For 14 crystals of space group Cm, the table gives the density and mean nearest-neighbour distance as calculated with PBEsol using GPAW. The column of mean atomic mass is taken from the formula of each crystal.

```
crystal       mean atomic mass (u)  density (g/cm³)  mean nearest-neighbour distance (Å)
Hg4TeSe2S                   140.00            8.120                                 2.52
Sr3CdSiGe4                   77.10            5.250                                 2.77
ZnNiO2                       39.02            5.738                                 1.93
In7As3P4                     82.31            5.174                                 2.56
Ce2ZnCu3                     89.38            8.327                                 2.65
Cu2GeTe3                     97.09            6.120                                 2.54
Si4GeC3                      27.63            3.684                                 1.95
Ge7Sn3C2                     74.05            5.971                                 2.26
Li2GeSe3                     53.90            3.826                                 2.35
Zr4TeSe2S5                   67.56            4.684                                 2.59
Si10GePb                     46.72            3.595                                 2.38
In2Cd3SnO8                   58.11            6.835                                 2.10
TiSiSb2O                     67.09            5.345                                 2.09
Ga3In3Sb4As2                 99.21            5.622                                 2.60
```

A higher mean atomic mass mostly goes with a larger mean nearest-neighbour distance. Hg4TeSe2S has a higher mean atomic mass than Sr3CdSiGe4 (140.00 u against 77.10 u). Its mean nearest-neighbour distance, at 2.52 Å, is nevertheless smaller than the 2.77 Å of Sr3CdSiGe4. Likewise, TiSiSb2O does not follow the tendency relative to Si10GePb. Its mean atomic mass is higher (67.09 u against 46.72 u), and its mean nearest-neighbour distance is nevertheless smaller (2.09 Å against 2.38 Å).